Crystals of four elements: effective electron mass, band gap and effective hole mass

For 10 crystals of four elements we ran r2SCAN calculations in VASP. The table shows the resulting effective electron mass, band gap and effective hole mass. All structures used here were first relaxed with PBE. Unlike the other columns, the mean atomic mass is taken from the formula and not from the calculations.

```
crystal,electron mass (mₑ),band gap (eV),mean atomic mass (u),hole mass (mₑ)
Cd3HgSe3S (Pm),0.07,0.56,100.8,0.18
Ti3Pt3SiGe2 (C222_1),0.58,1.09,100.2,0.64
Al2GaIn2Sb5 (Cm),0.04,0.54,96.2,0.09
NaLaHf2S6 (Amm2),0.48,1.19,71.1,0.74
Zr2HfTiS8 (P-4m2),0.28,0.60,55.4,0.37
LaY2ScO6 (R3),0.95,4.86,45.8,1.72
Al3In3WO12 (R3),0.37,3.21,42.2,6.02
BaSr2P2O8 (R-3m),0.43,6.06,38.7,2.09
Sc2GeSnO6 (R3),0.83,2.45,37.7,2.26
ZrTi5N4O6 (Cm),1.37,1.98,30.2,0.90
```

The effective hole mass ranges from 0.09 mₑ for Al2GaIn2Sb5 up to 6.02 mₑ for Al3In3WO12. Crystals with a larger band gap tend to have a larger effective hole mass as well, though not in every case. An example that breaks the pattern: LaY2ScO6 (band gap 4.86 eV, effective hole mass 1.72 mₑ) and Sc2GeSnO6 (band gap 2.45 eV, effective hole mass 2.26 mₑ). Although the band gap of LaY2ScO6 is larger, its effective hole mass is smaller. Likewise, BaSr2P2O8 and Al3In3WO12 do not follow the pattern. Although the band gap of BaSr2P2O8 (6.06 eV) is larger than that of Al3In3WO12 (3.21 eV), the effective hole mass of BaSr2P2O8 (2.09 mₑ) is smaller than that of Al3In3WO12 (6.02 mₑ).